### Sheets that contain tungsten: mean nearest-neighbour distance and layer spacing

For 13 sheets that contain tungsten I calculated the mean nearest-neighbour distance and layer spacing with PET-MAD-S 1.6+D3(BJ), running the calculations in UPET 0.3.1. The table lists the results.

| crystal | form | mean nearest-neighbour distance (Å) | layer spacing (Å) |
|---|---|---|---|
| WSe2 | parallel, Se over Se | 2.530 | 7.0784 |
| WTeSe | 4 layers | 2.602 | 6.7748 |
| WMoTeSe3 | 2 layers | 2.550 | 6.7396 |
| WAsBr | 3 layers | 2.560 | 6.6692 |
| WTeS | 4 layers | 2.519 | 6.6172 |
| W2TeSe3 | 2 layers | 2.557 | 6.6050 |
| WSeS | 5 layers | 2.450 | 6.3838 |
| W2MoSe2S4 | 2 layers | 2.429 | 6.2994 |
| W2SeS3 | 3 layers | 2.423 | 6.2393 |
| WMoSeS3 | 2 layers | 2.423 | 6.2329 |
| W3SeS5 | 2 layers | 2.419 | 6.2198 |
| W2MoSeS5 | 2 layers | 2.416 | 6.2111 |
| WMoS4 | 2 layers | 2.403 | 6.1290 |

The layer spacing is largest for WSe2, at 7.0784 Å, and smallest for WMoS4, at 6.1290 Å. Most crystals with a larger layer spacing also come out with a larger mean nearest-neighbour distance. Compare WSe2 with WAsBr. With 7.0784 Å against 6.6692 Å, WSe2 has a larger layer spacing, yet its mean nearest-neighbour distance of 2.530 Å is smaller than the 2.560 Å of WAsBr.